# A table of change in volume per atom and distance to the site's neighbours for point defects in crystals that contain indium

The table below lists the change in volume per atom and distance to the site's neighbours of 8 point defects in crystals that contain indium, all calculated with PBEsol in Quantum ESPRESSO.

| crystal | crystal structure | defect | change in volume (%) | mean distance to neighbours (Å) |
|---|---|---|---|---|
| GaInO3 | P6_3/mmc | 16.7% Ge | -1.0 | 1.974 |
| Al5InN6 | P3m1 | 6.67% Mg | 0.8 | 2.057 |
| InN | wurtzite | C-doped, cell of 36 atoms | 0.4 | 2.160 |
| ScIn5N6 | R3 | C-doped, cell of 24 atoms | 0.8 | 2.172 |
| AlIn3N4 | R3m | O-doped, cell of 32 atoms | 0.6 | 2.185 |
| YInN2 | P-3m1 | 5.56% O | 0.1 | 2.425 |
| In5AsP2N2 | I-4m2 | 20% Sn | 1.8 | 2.515 |
| KInSn | half-Heusler | Hg-doped, cell of 24 atoms | 0.4 | 3.143 |

The table spans change in volume per atom values from -1.0 % for GaInO3 with 16.7% Ge up to 1.8 % for In5AsP2N2 with 20% Sn. For these crystals, change in volume per atom and distance to the site's neighbours do not follow each other in any clear way.